## Crystals of space group I4_1/amd: volume per atom, maximum zone-centre phonon frequency without LO shift and formation energy

The table lists volume per atom, maximum zone-centre phonon frequency without LO shift and formation energy for 15 crystals of space group I4_1/amd. All values were calculated with PET-OMAD-S in UPET.

```
crystal  volume per atom (Å³)  max. phonon at Γ, no LO shift (cm⁻¹)  formation energy (eV/atom)
P2Se                   16.892                                 369.7                      0.1447
Ge2Sn                  26.630                                 244.4                      0.0444
Sb2Se                  27.860                                 167.3                     -0.0736
WB                     10.285                                 630.7                     -0.4096
CaSi2                  19.954                                 478.4                     -0.4300
LaSi2                  20.907                                 418.9                     -0.6250
HfNbC2                 11.565                                 609.8                     -0.8554
ScInN2                 11.899                                 511.7                     -0.9127
Ti2N                   12.329                                 655.0                     -1.4785
TiTaN2                  9.915                                 582.1                     -1.5626
HfNbN2                 10.924                                 563.2                     -1.5667
ZrNbN2                 11.122                                 548.0                     -1.5735
MgHfN2                 11.006                                 557.2                     -1.6127
YScN2                  12.768                                 490.9                     -1.9281
ZrHfN2                 11.571                                 529.8                     -1.9606
```

The largest volume per atom in the table belongs to Sb2Se, at 27.860 Å³, and the smallest to TiTaN2, at 9.915 Å³. As a rule, the entries with a higher maximum zone-centre phonon frequency without LO shift are those with a smaller volume per atom. The trend does not hold for Ti2N and MgHfN2. Although the maximum zone-centre phonon frequency without LO shift of Ti2N is higher (655.0 cm⁻¹ versus 557.2 cm⁻¹), its volume per atom is larger (12.329 Å³ versus 11.006 Å³).